For 9 gallium-doped crystals, change in volume per atom and distance to the site's neighbours were calculated with PBE using CP2K. The results are given below.

```
crystal  crystal structure                      defect  change in volume (%)  mean distance to neighbours (Å)
CaAl2          cubic Laves  Ga-doped, cell of 24 atoms                  -0.1                            2.847
Al10WMo               P312  Ga-doped, cell of 36 atoms                   0.2                            2.811
Cd2TeSe              P-4m2  Ga-doped, cell of 32 atoms                  -0.2                            2.697
SiGe2Sn               P3m1  Ga-doped, cell of 36 atoms                   0.2                            2.536
SrAlSi               P-6m2  Ga-doped, cell of 24 atoms                   1.1                            2.472
SiGe3                P-4m2  Ga-doped, cell of 32 atoms                   0.6                            2.470
Si5Ge3               P-43m  Ga-doped, cell of 32 atoms                   0.5                            2.446
Si                 diamond  Ga-doped, cell of 32 atoms                   0.5                            2.407
ZrSiC2              P6_3mc  Ga-doped, cell of 32 atoms                   1.3                            2.112
```

Ga-doped CaAl2 has the largest distance to the site's neighbours, at 2.847 Å. Ga-doped ZrSiC2 has the smallest, at 2.112 Å. The data show a tendency for distance to the site's neighbours to decrease as change in volume per atom increases: entries with a larger change in volume per atom mostly have a smaller distance to the site's neighbours. Ga-doped SrAlSi and Ga-doped Si do not follow this tendency. Ga-doped SrAlSi has the larger change in volume per atom (1.1 % against 0.5 %), but its distance to the site's neighbours is larger (2.472 Å against 2.407 Å). Of the crystals listed, 6 contain silicon. Their mean distance to the site's neighbours is 2.407 Å, against 2.785 Å for the others.